### Table of mean nearest-neighbour distance, Young's modulus and longitudinal speed of sound for crystals that contain antimony

UPET was used with PET-MAD-S 1.6 to calculate the mean nearest-neighbour distance, Young's modulus and longitudinal speed of sound of the 11 crystals that contain antimony tabulated below.

```
crystal      structure  mean nearest-neighbour distance (Å)  Young's modulus (GPa)  longitudinal speed of sound (km/s)
Li2VSbO6           R-3                                 1.89                    262                               7.935
Al3InSb2As2       Pmm2                                 2.56                     75                               4.609
AlIn4Sb3As2         Cm                                 2.63                     60                               3.864
Ga2CuSbS2        I-4m2                                 2.39                     83                               4.694
AlGaIn2Sb4        Pmm2                                 2.72                     60                               3.799
Al2In2SbAs3         Pm                                 2.54                     75                               4.465
NaCu2SbS4        I-42m                                 2.38                     46                               4.519
PdPtSbAs          P3m1                                 2.67                     65                               3.631
Ga4SbAs3         P-43m                                 2.50                     94                               4.539
Mg3SbAs           P2/m                                 2.73                     51                               4.431
AlIn2SbP2         Imm2                                 2.53                     74                               4.631
```

Across the set, mean nearest-neighbour distance ranges from 1.89 Å for Li2VSbO6 to 2.73 Å for Mg3SbAs. Sorting the table by longitudinal speed of sound shows that the mean nearest-neighbour distance is mostly smaller where the longitudinal speed of sound is higher, though not in every case. The trend does not hold for AlIn2SbP2 and NaCu2SbS4. Although AlIn2SbP2 has the higher longitudinal speed of sound of the two (4.631 km/s versus 4.519 km/s), its mean nearest-neighbour distance of 2.53 Å is larger than that of NaCu2SbS4 (2.38 Å).